# Films with (110) faces compared by mean nearest-neighbour distance and net spin moment per atom

For this exercise we calculated the mean nearest-neighbour distance and net spin moment per atom of 7 films with (110) faces with PBE, using the unnamed plane-wave code, and collected the results in the table.

| crystal | crystal structure | film | mean nearest-neighbour distance (Å) | net moment per atom (μB) |
|---|---|---|---|---|
| TiTaO4(110) | I4_1md | 7.1 Å | 1.9121 | 0.03 |
| Cs2TlMoF6(110) | Fm-3m | 13.5 Å | 2.3097 | 0.30 |
| K2MgMnF6(110) | C2/m | 9.3 Å | 2.1181 | 0.50 |
| CrCo2Si(110) | Heusler | 6.0 Å | 2.3729 | 0.54 |
| FePd3(110) | Pmmm | 4.5 Å | 2.5853 | 1.05 |
| Co(110) | fcc | 3.7 Å | 2.3234 | 1.79 |
| FeCo(110) | CsCl type | 10.0 Å | 2.4241 | 2.25 |

Compare the mean nearest-neighbour distance with the net spin moment per atom: where one is larger, the other is usually larger too. A counterexample is found in Cs2TlMoF6(110) and K2MgMnF6(110): 2.3097 Å against 2.1181 Å in mean nearest-neighbour distance, so Cs2TlMoF6(110) has the larger mean nearest-neighbour distance, but 0.30 μB against 0.50 μB in net spin moment per atom, so its net spin moment per atom is smaller. The net spin moment per atom is largest for FeCo(110), at 2.25 μB, and smallest for TiTaO4(110), at 0.03 μB.